This table covers 12 crystals that contain gold. For each it gives Fermi velocity, density and maximum zone-centre phonon frequency without LO shift, as calculated with LDA using SIESTA 5.4.2.

```
crystal                mean Fermi velocity (×10⁵ m/s)  density (g/cm³)  max. phonon at Γ, no LO shift (cm⁻¹)
AgAu (P4/mmm)                                   12.21           15.529                                 192.0
AlGaAu (half-Heusler)                           11.78            9.044                                 240.6
LiGa2Au (Heusler)                               10.70            9.332                                 302.8
Al2CuAu (P2/m)                                   9.05            8.983                                 378.8
YInAu2 (Heusler)                                 8.45           12.510                                 162.1
Au3Pt (Cu3Au type)                               6.82           20.138                                 177.4
InAuPd2 (P4/mmm)                                 6.37           13.700                                 201.2
NiAu2Sn (P4/mmm)                                 5.07           14.891                                 184.7
Zr2Au (I4/mmm)                                   4.47           10.583                                 223.2
AuW (CsCl type)                                  3.80           19.688                                 108.7
AuMo (CsCl type)                                 3.56           15.195                                 130.4
AuPd3 (Cu3Au type)                               3.07           14.651                                 227.9
```

The density is highest for Au3Pt (20.138 g/cm³) and lowest for Al2CuAu (8.983 g/cm³). A higher maximum zone-centre phonon frequency without LO shift goes with a lower density in most cases here. An exception is AgAu. It has a higher maximum zone-centre phonon frequency without LO shift than YInAu2 (192.0 cm⁻¹ and 162.1 cm⁻¹), yet a higher density (15.529 g/cm³ and 12.510 g/cm³). Au3Pt and AuMo likewise do not follow the tendency. With 177.4 cm⁻¹, the maximum zone-centre phonon frequency without LO shift of Au3Pt is higher than the 130.4 cm⁻¹ of AuMo. Its density of 20.138 g/cm³ is nonetheless higher than 15.195 g/cm³.